# Calculated maximum atomic spin moment and band gap on the k-point mesh for crystals of space group Pmn2_1 that contain oxygen

Using r2SCAN in VASP, we calculated the maximum atomic spin moment and band gap on the k-point mesh of 9 crystals of space group Pmn2_1 that contain oxygen, which the table below summarizes. The crystal structures had been relaxed with PBE+U before these calculations. Gaps under 0.1 eV are given as zero. No calculation enters the mean atomic mass, which is fixed by the chemical formula.

```json
[
  {"crystal": "MnAg2SiO4", "max. spin moment of an atom (μB)": 4.5, "gap on the k-point mesh (eV)": 0.30, "mean atomic mass (u)": 45},
  {"crystal": "CaMgFe4O8", "max. spin moment of an atom (μB)": 4.1, "gap on the k-point mesh (eV)": 1.31, "mean atomic mass (u)": 30},
  {"crystal": "MnAg5O4", "max. spin moment of an atom (μB)": 3.6, "gap on the k-point mesh (eV)": 0.15, "mean atomic mass (u)": 66},
  {"crystal": "KNbMn3O9", "max. spin moment of an atom (μB)": 3.0, "gap on the k-point mesh (eV)": 0.00, "mean atomic mass (u)": 31},
  {"crystal": "LiVMnO5", "max. spin moment of an atom (μB)": 2.7, "gap on the k-point mesh (eV)": 0.80, "mean atomic mass (u)": 24},
  {"crystal": "Cr2TlO5", "max. spin moment of an atom (μB)": 1.9, "gap on the k-point mesh (eV)": 0.15, "mean atomic mass (u)": 49},
  {"crystal": "Li5VO4", "max. spin moment of an atom (μB)": 1.8, "gap on the k-point mesh (eV)": 1.34, "mean atomic mass (u)": 15},
  {"crystal": "RbTaV3O9", "max. spin moment of an atom (μB)": 1.1, "gap on the k-point mesh (eV)": 0.37, "mean atomic mass (u)": 40},
  {"crystal": "NaVB2O6", "max. spin moment of an atom (μB)": 0.0, "gap on the k-point mesh (eV)": 2.26, "mean atomic mass (u)": 19}
]
```

A larger band gap on the k-point mesh is, in most cases, accompanied by a lower mean atomic mass. MnAg2SiO4 departs from this trend. Its band gap on the k-point mesh is larger than that of KNbMn3O9 (0.30 eV against 0.00 eV), yet its mean atomic mass is higher (45 u against 31 u). The mean band gap on the k-point mesh is 1.19 eV among the 4 crystals that contain vanadium and 0.38 eV among the rest.

Whether each of these crystals can be synthesised is not established by such calculations. Some of them exist only on paper.